### Computed elastic constant C33 and elastic constant C12 for crystals that contain tantalum

The following 9 crystals that contain tantalum are shown with elastic constant C33 and elastic constant C12. The calculations used PBE and were run in VASP 6.6.1.

| crystal | structure | C33 (GPa) | C12 (GPa) |
|---|---|---|---|
| TaAsO5 | P4/nmm | 152.5 | 56.2 |
| TaNbN | P3m1 | 416.8 | 118.3 |
| TaNb2 | I4/mmm | 262.5 | 135.8 |
| TiTaCo2 | P4/mmm | 308.4 | 146.2 |
| Ta2NbC3 | P-3m1 | 543.0 | 164.6 |
| ZrTa2N3 | P-62m | 621.5 | 189.9 |
| TaNi2Ru | P4/mmm | 330.8 | 215.3 |
| TaN | NiAs type | 633.4 | 225.1 |
| TiTaCN | P4/mmm | 655.8 | 244.5 |

- Of these crystals, TiTaCN has the highest elastic constant C33, at 655.8 GPa. TaAsO5 has the lowest elastic constant C33, at 152.5 GPa.
- The elastic constant C12 and the elastic constant C33 tend to go together. A higher elastic constant C12 usually comes with a higher elastic constant C33.
- An exception is TiTaCo2. It has a higher elastic constant C12 than TaNbN (146.2 GPa and 118.3 GPa), yet a lower elastic constant C33 (308.4 GPa and 416.8 GPa).
- TaNi2Ru and Ta2NbC3 break the tendency too. TaNi2Ru has the higher elastic constant C12, 215.3 GPa against 164.6 GPa. Yet its elastic constant C33 is lower: 330.8 GPa against 543.0 GPa.